The table covers 18 crystals that contain indium. Its columns give the mean nearest-neighbour distance and effective electron mass, as calculated with PBE in CP2K.

| crystal | structure | mean nearest-neighbour distance (Å) | electron mass (mₑ) |
|---|---|---|---|
| VInO4 | Cmmm | 1.93 | 0.778 |
| ScAl2InO6 | R3 | 1.94 | 0.405 |
| TaInO4 | Cmc2_1 | 1.97 | 0.485 |
| In2MoO6 | P4_2/mnm | 1.99 | 0.546 |
| ScZn3InO6 | R3m | 2.02 | 0.220 |
| ScAlIn2O6 | P-6m2 | 2.02 | 0.269 |
| InFeBi2O6 | R3 | 2.12 | 2.114 |
| ScInN2 | P-4m2 | 2.13 | 0.266 |
| ScGaInN3 | Imm2 | 2.19 | 0.132 |
| AlIn2N3 | P-3m1 | 2.23 | 0.113 |
| Li2YInO4 | I-4m2 | 2.23 | 0.388 |
| Sc2InN3 | P-3m1 | 2.27 | 0.522 |
| ScInN2 | C2/m | 2.28 | 0.175 |
| Al2GaInS6 | Cm | 2.34 | 0.180 |
| Y6ScInN8 | R-3m | 2.41 | 0.287 |
| AlIn2P3 | I-4m2 | 2.49 | 0.096 |
| Li2AlInTe4 | I-4 | 2.70 | 0.209 |
| In2CdTe2Se2 | Aem2 | 2.72 | 0.097 |

Of the crystals in the table, In2CdTe2Se2 has the largest mean nearest-neighbour distance, at 2.72 Å. VInO4 has the smallest, at 1.93 Å. Most crystals with a larger mean nearest-neighbour distance show a smaller effective electron mass. Sc2InN3 and ScZn3InO6 are an exception. Sc2InN3 has the larger mean nearest-neighbour distance (2.27 Å against 2.02 Å). Yet its effective electron mass is larger, at 0.522 mₑ against 0.220 mₑ.